# Crystals of space group Cmmm that contain fluorine: calculated density, maximum atomic spin moment and band gap

For 9 crystals of space group Cmmm that contain fluorine, density, maximum atomic spin moment and band gap were computed using PBEsol in GPAW 26.7.0, and the results are collected below.

\begin{tabular}{lrrr}
\hline
crystal & density (g/cm³) & max. spin moment of an atom (μB) & band gap (eV) \\
\hline
InCuF4 & 5.1 & 0.15 & 0.000 \\
VPF & 3.9 & 1.93 & 0.000 \\
CdCoF4 & 5.2 & 2.62 & 0.240 \\
ZnCoF4 & 4.8 & 2.62 & 0.254 \\
MgCoF4 & 3.9 & 2.63 & 0.229 \\
CaCoF4 & 3.6 & 2.63 & 0.203 \\
NaCoF4 & 3.4 & 3.09 & 0.422 \\
Mg3FeF8 & 3.4 & 3.56 & 0.213 \\
FeNiF4 & 4.6 & 3.70 & 0.000 \\
\hline
\end{tabular}

For these entries, maximum atomic spin moment and band gap appear unrelated. The 5 crystals that contain cobalt have a mean band gap of 0.270 eV. The others average 0.053 eV.